Calculated work function, band gap and net spin moment per atom of sheets that contain chromium

The table lists the work function, band gap and net spin moment per atom of 6 sheets that contain chromium, calculated with PBE in GPAW. Before these calculations, each structure was relaxed with PBEsol.

```
crystal    work function (eV)  band gap (eV)  net moment per atom (μB)
CrWPb2Te6                 4.7           0.00                      0.25
VCrBr6                    5.5           0.00                      0.62
TaCrSe4                   5.0           0.00                      0.43
Nb2CrS6                   5.7           0.00                      0.37
CrWSn2Te6                 4.5           0.00                      0.27
VCrCl6                    5.8           0.00                      0.62
```

Where the net spin moment per atom is larger, the work function is usually larger too. VCrBr6 runs against this: its net spin moment per atom is larger than that of Nb2CrS6 (0.62 μB against 0.37 μB), yet its work function is smaller (5.5 eV against 5.7 eV).